# Crystals that contain sulfur: lattice thermal conductivity at 300 K, bulk modulus and Poisson's ratio

The lattice thermal conductivity at 300 K, bulk modulus and Poisson's ratio in this table came from PET-OMat-S calculations run in UPET, one for each of the 9 crystals that contain sulfur.

| crystal | lattice thermal conductivity at 300 K (W/(m K)) | bulk modulus (GPa) | Poisson's ratio |
|---|---|---|---|
| FeSeS (P2_12_12) | 15.82 | 128 | 0.1855 |
| ZnS (P6_3mc) | 26.87 | 70 | 0.2894 |
| KIrS2 (P-3m1) | 16.14 | 69 | 0.2579 |
| Zn4SeS3 (P-43m) | 17.36 | 66 | 0.2880 |
| Zn5CdSe2S4 (P3m1) | 7.28 | 61 | 0.3027 |
| Zn3TeSeS (Imm2) | 9.11 | 54 | 0.2920 |
| Li6SeS2 (I4/mmm) | 6.21 | 38 | 0.1923 |
| Na6SeS2 (I4/mmm) | 2.69 | 24 | 0.2479 |
| K6SeS2 (I4/mmm) | 1.85 | 17 | 0.2865 |

Looking down the lattice thermal conductivity at 300 K column, ZnS came out on top with 26.87 W/(m K), while K6SeS2 was at the other end with 1.85 W/(m K). Crystals whose lattice thermal conductivity at 300 K was higher usually had a bulk modulus that was higher as well, with some exceptions. One exception was Zn4SeS3 against FeSeS. Zn4SeS3 had the higher lattice thermal conductivity at 300 K (17.36 W/(m K) against 15.82 W/(m K)), yet its bulk modulus was lower, 66 GPa against 128 GPa.